# Calculated maximum atomic spin moment and maximum gap near the Fermi level for point defects in crystals that contain oxygen

This table holds maximum atomic spin moment and maximum gap near the Fermi level for 9 point defects in crystals that contain oxygen. The values come from TM calculations run in VASP. Structural relaxation was done beforehand, with HSE06.

| crystal | crystal structure | defect | max. spin moment of an atom (μB) | max. gap near the Fermi level (eV) |
|---|---|---|---|---|
| ZrSiO4 | I4_1/amd | Sb-doped, cell of 48 atoms | 0.3 | 2.3 |
| BaLa2PdO5 | P4/mbm | P-doped, cell of 36 atoms | 0.2 | 1.4 |
| LiNbO3 | R3c | In-doped, cell of 40 atoms | 0.4 | 2.9 |
| SiO2 | P4_12_12 | H-doped, cell of 48 atoms | 0.3 | 2.9 |
| PbTiO3 | P2_1/m | Bi-doped, cell of 30 atoms | 0.3 | 2.0 |
| Y2O3 | C2/m | Sn-doped, cell of 30 atoms | 0.3 | 1.8 |
| NbAlO4 | C2/m | Sn-doped, cell of 36 atoms | 0.6 | 3.5 |
| Y2Si2O7 | C2/m | B-doped, cell of 33 atoms | 0.6 | 3.6 |
| Si2N2O | Cmc2_1 | 25% Sb | 0.3 | 2.4 |

Of all entries, B-doped Y2Si2O7 has the largest maximum gap near the Fermi level (3.6 eV) and P-doped BaLa2PdO5 the smallest maximum gap near the Fermi level (1.4 eV). There is a tendency for the maximum atomic spin moment to be larger in crystals whose maximum gap near the Fermi level is larger.